Calculations with PET-OMat-S in UPET 0.3.1 gave minimum optical phonon frequency, transverse speed of sound, volume per atom and Young's modulus for 17 crystals of space group Pm that contain platinum. The results are listed below.

| crystal | min. optical phonon at Γ (cm⁻¹) | transverse speed of sound (km/s) | volume per atom (Å³) | Young's modulus (GPa) |
|---|---|---|---|---|
| PtIrSi2 | 55 | 2.7 | 14.91 | 229 |
| NiPd2PtSi4 | 75 | 2.7 | 14.42 | 157 |
| VPd3Pt2Si3 | 59 | 2.1 | 14.65 | 129 |
| ZrPt7Si5Ge3 | 30 | 1.9 | 16.45 | 110 |
| Pt8Si3Ge | 34 | 1.6 | 15.28 | 108 |
| CoPtIr2Si4 | 84 | 2.8 | 14.13 | 227 |
| Al6Ni4CuPt | 75 | 2.9 | 12.69 | 159 |
| CoNiPdPt | 80 | 2.6 | 13.29 | 218 |
| Co2Pt2SiGe | 63 | 1.9 | 13.25 | 133 |
| Fe9CoPdPt | 71 | 2.4 | 12.57 | 153 |
| ZrNiPt2Ge4 | 55 | 1.5 | 17.08 | 66 |
| MnAl5Co2CuPt | 88 | 2.8 | 12.83 | 149 |
| Ni6PtIrSi8 | 74 | 3.0 | 12.91 | 185 |
| Cd3Pt3SnSb | 42 | 1.3 | 21.23 | 52 |
| CoPt7Si8 | 11 | 2.3 | 14.85 | 167 |
| Pd3Pt2IrSi3 | 46 | 2.1 | 14.67 | 143 |
| PdPt2IrSi4 | 50 | 2.7 | 15.01 | 212 |

Where the volume per atom is larger, the minimum optical phonon frequency is mostly lower. CoPtIr2Si4 and Fe9CoPdPt break the trend. The volume per atom is larger for CoPtIr2Si4 (14.13 Å³) than for Fe9CoPdPt (12.57 Å³). The minimum optical phonon frequency is higher for CoPtIr2Si4 (84 cm⁻¹) than for Fe9CoPdPt (71 cm⁻¹). The mean volume per atom is 13.49 Å³ for the 6 crystals that contain cobalt. It is 15.39 Å³ for the rest.